The table below lists the bulk modulus, Young's modulus and Debye temperature of 6 crystals of space group Cm that contain selenium, calculated with Stillinger-Weber in LAMMPS 22 Jul 2025. Unlike the other columns, the mean atomic mass is taken from the formula rather than from any calculation. As a caveat, the calculations do not demonstrate that all of these crystals can be produced. Some of them have so far been described only on paper.

| crystal | bulk modulus (GPa) | mean atomic mass (u) | Young's modulus (GPa) | elastic Debye temperature (K) |
|---|---|---|---|---|
| Cd5SeS4 | 59 | 76.9 | 96.5 | 313 |
| Cd2SeS | 57 | 84.0 | 89.4 | 289 |
| Zn3HgTe3Se | 56 | 107.3 | 57.0 | 202 |
| ZnCd2Hg3Te3Se3 | 50 | 126.0 | 54.5 | 184 |
| ZnCdHg4Te3Se3 | 50 | 133.3 | 50.8 | 173 |
| Hg7Te5Se2 | 45 | 157.1 | 41.4 | 145 |

The highest bulk modulus in the table belongs to Cd5SeS4 (59 GPa), and the lowest to Hg7Te5Se2 (45 GPa). The bulk modulus and the Young's modulus broadly rise together. Crystals with a higher bulk modulus mostly also have a higher Young's modulus.